We ran vdW-DF-C09 calculations in SIESTA for 11 crystals that contain palladium. The table shows the resulting density, mean nearest-neighbour distance and formation energy. Note on the mass column: these values come from the formulas, not from the calculations.

```
crystal             density (g/cm³)  mean nearest-neighbour distance (Å)  formation energy (eV/atom)  mean atomic mass (u)
PdIrGe (Pm)                   13.68                                 2.48                     −0.2004                 123.8
PdPtGe (Pm)                   13.57                                 2.53                     −0.4462                 124.7
Pd3Pt2IrGe3 (Pm)              13.56                                 2.51                     −0.3490                 124.4
Pd3Sn (Cu3Au type)            11.44                                 2.82                     −0.5065                 109.5
In3Pd8Bi (P-6m2)              11.43                                 2.69                     −0.3896                 117.1
NiAu2PdSn4 (P-3m1)            10.48                                 2.68                     −0.2283                 129.2
NiAg2PdSn4 (P-3m1)             8.60                                 2.68                     −0.1362                 107.0
NiPdTe4 (P2/m)                 7.95                                 2.62                     −0.1830                 112.6
PdSn4 (Ccce)                   7.93                                 2.81                     −0.2732                 116.3
BaPd2As2 (P4/mmm)              7.80                                 2.74                     −0.7839                 100.0
BaPd2P2 (P4/mmm)               6.88                                 2.64                     −0.8683                  82.4
```

Crystals with a higher density mostly have a higher mean atomic mass as well. PdIrGe and NiAu2PdSn4 go against this tendency. PdIrGe has the higher density (13.68 g/cm³ against 10.48 g/cm³), but its mean atomic mass is lower (123.8 u against 129.2 u).

NiAu2PdSn4 is less dense than PdIrGe despite its heavier atoms. This comes down to volume per atom. It is 20.468 Å³ for NiAu2PdSn4 and 15.027 Å³ for PdIrGe. Mass over volume per atom gives density, so nothing else is needed to explain it. Averaged over the 3 crystals that contain germanium, the density is 13.60 g/cm³. For the rest it is 9.06 g/cm³. Calculations of this kind do not show whether all of these crystals can be made. Some of them exist only on paper.